Each row holds one of 11 crystals of space group Amm2. The columns give net spin moment per atom, formation energy and volume per atom. The values come from calculations with PBE in VASP. A calculated crystal need not be one that can be made. Several of these exist only on paper.

| crystal | net moment per atom (μB) | formation energy (eV/atom) | volume per atom (Å³) |
|---|---|---|---|
| Co5Ir | 1.38 | 0.02 | 11.58 |
| MnRu11C4 | 0.15 | 0.28 | 11.69 |
| MnFeCoPd | 2.17 | 0.01 | 13.26 |
| TiMnAl | 0.10 | -0.29 | 14.25 |
| Lu2Fe8Si | 1.38 | -0.16 | 14.32 |
| VGaPd | 0.00 | -0.32 | 14.88 |
| ZrVFe | 0.00 | -0.20 | 15.31 |
| HfMnAl | 0.00 | -0.35 | 15.94 |
| Sc4Zn3InCo4 | 0.24 | -0.27 | 15.98 |
| La3MnNi2Si7 | 0.00 | -0.66 | 17.98 |
| Ni4Ag3Sn11 | 0.00 | -0.04 | 20.69 |

The volume per atom is largest for Ni4Ag3Sn11 (20.69 Å³). It is smallest for Co5Ir (11.58 Å³). Crystals with a larger net spin moment per atom mostly have a smaller volume per atom. The rule has exceptions. One exception is Sc4Zn3InCo4. Its net spin moment per atom of 0.24 μB exceeds the 0.00 μB of VGaPd. Its volume per atom, 15.98 Å³, is nevertheless larger than the 14.88 Å³ of VGaPd. The tendency also fails for Lu2Fe8Si and MnRu11C4. Lu2Fe8Si has the larger net spin moment per atom, with 1.38 μB compared with 0.15 μB. Its volume per atom of 14.32 Å³ is nonetheless larger than the value of 11.69 Å³ for MnRu11C4.